### Calculated maximum shift of a host atom, outward shift of the neighbours, maximum atomic spin moment and gap between filled and empty levels of point defects in crystals that contain zinc

Below are the maximum shift of a host atom, outward shift of the neighbours, maximum atomic spin moment and gap between filled and empty levels of 6 point defects in crystals that contain zinc, all calculated in VASP at the PBE+D3(BJ) level.

| crystal | crystal structure | defect | max. shift of a host atom (Å) | mean outward shift of neighbours (Å) | max. spin moment of an atom (μB) | gap between filled and empty levels (eV) |
|---|---|---|---|---|---|---|
| ZnCdP2S6 | C2 | P-on-S antisite (site 2 of 3), cell of 30 atoms | 0.126 | -0.039 | 0.220 | 0.00 |
| ZnAl2SiO6 | P-3m1 | Zn vacancy, cell of 39 atoms | 0.081 | 0.032 | 0.219 | 0.00 |
| MgZn2Sn3O6 | Pm | O vacancy (next to 3 Sn and 1 Zn), cell of 23 atoms | 0.308 | 0.122 | 0.015 | 0.00 |
| ZnI2O6 | P3 | I vacancy (site 2 of 2), cell of 26 atoms | 0.775 | 0.407 | 0.090 | 0.00 |
| Zn2NCl | P3m1 | Zn vacancy (3-fold site), +2% biaxial strain in the (0001) plane, cell of 35 atoms | 0.335 | 0.332 | 0.327 | 0.18 |
| ZnIn2S4 | R3m | Zn vacancy, cell of 27 atoms | 0.214 | 0.139 | 0.391 | 0.26 |

Crystals with a larger maximum shift of a host atom mostly have a larger outward shift of the neighbours as well. The P-on-S antisite in ZnCdP2S6 goes against this: its maximum shift of a host atom is larger than that of the Zn vacancy in ZnAl2SiO6 (0.126 Å against 0.081 Å), yet its outward shift of the neighbours is smaller (-0.039 Å against 0.032 Å).